**Minimum direct gaps for a set of crystals that contain titanium**

Collected here are the minimum direct gaps of 11 crystals that contain titanium, as obtained from PBEsol calculations in ABINIT 10.8.3. All calculations start from structures relaxed earlier with PBE. The mean atomic mass follows from the chemical formula alone and is not a result of the calculations.

```
crystal             mean atomic mass (u)  minimum direct gap (eV)
Mg2TiO4 (spinel)                      23                      4.4
TiO2 (P3_221)                         27                      3.4
Ba2HfTiO6 (Amm2)                      60                      3.1
TiO2 (Pbcn)                           27                      2.6
TiGa2O5 (C2/c)                        33                      2.5
BaTiO3 (P4mm)                         47                      2.4
TiSnPb2O6 (I4/m)                      68                      2.2
BaTiO3 (C222_1)                       47                      2.1
TiTaGaO6 (P4_2nm)                     44                      1.7
HfTiPb2O6 (P4/mmm)                    74                      1.7
TiGe (zinc blende)                    60                      0.2
```

Among these crystals, the largest minimum direct gap belongs to Mg2TiO4 (4.4 eV) and the smallest minimum direct gap to TiGe (0.2 eV). On the whole, a higher mean atomic mass goes with a smaller minimum direct gap in this table. Ba2HfTiO6 and TiTaGaO6 run against this tendency: the mean atomic mass of Ba2HfTiO6 is higher (60 u against 44 u), yet its minimum direct gap is larger (3.1 eV against 1.7 eV).